### Calculated values of formation energy, maximum atomic spin moment and mean nearest-neighbour distance for crystals that contain vanadium

Using Quantum ESPRESSO, we computed the formation energy, maximum atomic spin moment and mean nearest-neighbour distance of 9 crystals that contain vanadium at the PBEsol level. The results are listed in the table. The column for the mean atomic mass contains values derived from the chemical formulae, not from the calculations.

\begin{tabular}{lrrrr}
\hline
crystal & formation energy (eV/atom) & max. spin moment of an atom (μB) & mean nearest-neighbour distance (Å) & mean atomic mass (u) \\
\hline
VPd3 (Cu3Au type) & -0.25 & 1.3 & 2.716 & 92.55 \\
VMnAs2 (P-3m1) & -0.36 & 2.4 & 2.448 & 63.93 \\
VPtSi (Pnma) & -0.68 & 0.8 & 2.391 & 91.37 \\
RbVF3 (cubic perovskite) & -2.61 & 2.2 & 2.239 & 38.68 \\
TiVCrN3 (P-3m1) & -1.23 & 1.9 & 2.046 & 32.14 \\
NaVAgF6 (F-43m) & -2.40 & 0.8 & 2.023 & 32.87 \\
LiVMnF6 (P4\_2nm) & -2.69 & 4.1 & 1.968 & 25.20 \\
NbV3O8 (Pmmm) & -2.49 & 1.0 & 1.934 & 31.14 \\
VW2MoO10 (Cm) & -2.15 & 0.6 & 1.880 & 48.18 \\
\hline
\end{tabular}

The largest mean nearest-neighbour distance in the table belongs to VPd3 (2.716 Å) and the smallest mean nearest-neighbour distance to VW2MoO10 (1.880 Å). In general, the mean atomic mass increases with the mean nearest-neighbour distance, so that a larger mean nearest-neighbour distance mostly goes along with a higher mean atomic mass. This trend is not without exceptions. TiVCrN3 has a larger mean nearest-neighbour distance than VW2MoO10 (2.046 Å against 1.880 Å), yet its mean atomic mass is lower (32.14 u against 48.18 u).